### Crystals of space group P4/mmm compared by formation energy and mean nearest-neighbour distance

The table below gathers 7 crystals of space group P4/mmm and gives their formation energy and mean nearest-neighbour distance, all calculated with PBEsol in VASP.

| crystal | formation energy (eV/atom) | mean nearest-neighbour distance (Å) |
|---|---|---|
| Nd2FeRhO6 | −2.1219 | 2.06 |
| NbPbNO2 | −1.5269 | 2.18 |
| NaSr2AuO4 | −1.8913 | 2.19 |
| GaCo4Ru3 | 0.0615 | 2.52 |
| CuAg | 0.0947 | 2.68 |
| Cs2SnPbBr6 | −1.3758 | 3.14 |
| TlSbTe2 | 0.0550 | 3.28 |

- Nd2FeRhO6 has the smallest mean nearest-neighbour distance in the table (2.06 Å), and TlSbTe2 the largest (3.28 Å).
- In most cases, the crystals with the larger mean nearest-neighbour distance are also the ones with the higher formation energy.
- Not every crystal follows suit. Although Cs2SnPbBr6 exceeds GaCo4Ru3 in mean nearest-neighbour distance, with 3.14 Å against 2.52 Å, its formation energy of −1.3758 eV/atom is lower than that of GaCo4Ru3, which is 0.0615 eV/atom.
- Another counterexample comes from TlSbTe2 and CuAg. Although TlSbTe2 has a larger mean nearest-neighbour distance (3.28 Å versus 2.68 Å), its formation energy is lower than that of CuAg, at 0.0550 eV/atom against 0.0947 eV/atom.